We calculate the band gap and ionisation energy of 9 films that contain cadmium with LAK, using VASP, and collect the results in the table below. The crystal structures used here are relaxed beforehand with PBE.

| crystal | crystal structure | film | band gap (eV) | ionisation energy (eV) |
|---|---|---|---|---|
| MgCdSeS(11-20) | R3m | 8.4 Å | 2.830 | 6.574 |
| CdF2(111) | fluorite | 19.0 Å | 3.666 | 8.759 |
| Mg4CdSe5(11-20) | R3m | 8.5 Å | 2.930 | 6.418 |
| Cd4HgS5(100) | I-4m2 | 8.4 Å | 1.818 | 6.235 |
| CdTe(110) | zinc blende | 9.3 Å | 1.843 | 5.529 |
| CdHgS2(11-20) | R3m | 8.4 Å | 1.565 | 6.168 |
| CdSe(110) | zinc blende | 11.0 Å | 1.776 | 6.060 |
| Cd3Se2S(110) | Cmc2_1 | 8.5 Å | 2.150 | 6.284 |
| MgCdTe2(11-20) | R3m | 7.0 Å | 2.311 | 5.701 |

In most cases, a larger band gap goes together with a higher ionisation energy. The tendency does not hold for CdTe(110) and CdHgS2(11-20). With 1.843 eV against 1.565 eV, CdTe(110) has the larger band gap, yet its ionisation energy (5.529 eV) is lower than that of CdHgS2(11-20) (6.168 eV). For band gap, the values run between 1.565 eV for CdHgS2(11-20) and 3.666 eV for CdF2(111).